# Films with (110) faces: mean nearest-neighbour distance, ionisation energy and surface energy

This table holds 11 films with (110) faces. Each row gives the mean nearest-neighbour distance, ionisation energy and surface energy, calculated with PBEsol in VASP.

```
crystal       crystal structure    film  mean nearest-neighbour distance (Å)  ionisation energy (eV)  surface energy (J/m²)
NaSi2N3(110)             Cmc2_1   9.5 Å                                 1.81                    4.50                   1.51
HfO2(110)              I4_1/amd   8.4 Å                                 1.97                    6.36                   1.77
InAlSb2(110)              I-42d   4.5 Å                                 2.67                    4.99                   0.46
LuPO4(110)             I4_1/amd   9.6 Å                                 1.66                    7.57                   1.00
CdO(110)            zinc blende   5.4 Å                                 2.11                    5.63                   0.84
RbBr(110)             rock salt  19.4 Å                                 3.38                    5.49                   0.21
LuVO4(110)             I4_1/amd   7.4 Å                                 1.79                    7.64                   0.88
AgGaS2(110)               I-42d   6.0 Å                                 2.28                    6.03                   0.44
GaN(110)            zinc blende   4.8 Å                                 1.87                    5.62                   2.02
ZnSe(110)           zinc blende  15.9 Å                                 2.41                    5.65                   0.41
K2PtCl6(110)              Fm-3m   6.9 Å                                 2.51                    6.93                   0.10
```

As a rule, a higher surface energy comes with a smaller mean nearest-neighbour distance. The rule is a tendency, not a law. LuVO4(110) has a surface energy of 0.88 J/m² and a mean nearest-neighbour distance of 1.79 Å. HfO2(110) has a higher surface energy, 1.77 J/m². Its mean nearest-neighbour distance, 1.97 Å, is nonetheless larger. This pair goes against the trend. Another exception comes from GaN(110) and LuPO4(110). The surface energy of GaN(110) is 2.02 J/m², and that of LuPO4(110) is 1.00 J/m². So GaN(110) has the higher surface energy. Still, its mean nearest-neighbour distance of 1.87 Å is larger than the 1.66 Å of LuPO4(110). K2PtCl6(110) shows the lowest surface energy, 0.10 J/m². GaN(110) shows the highest, 2.02 J/m².